## Crystals with the wurtzite structure: density and volume per atom

Below are 6 crystals with the wurtzite structure. For each one the table gives the density and volume per atom, as calculated with optPBE-vdW in VASP.

```
crystal,density (g/cm³),volume per atom (Å³)
ZnS,3.952,20.5
GaP,3.966,21.1
GaAs,4.987,24.1
CdS,4.538,26.4
InAs,5.242,30.1
MgTe,3.655,34.5
```

Knowing the volume per atom of a crystal in this set tells you little about its density. Density is the mean atomic mass divided by the volume per atom. With mass in u and volume in Å³, multiplying by 1.6605 gives g/cm³. For density, the extremes are InAs (5.242 g/cm³), with the highest value, and MgTe (3.655 g/cm³), with the lowest value.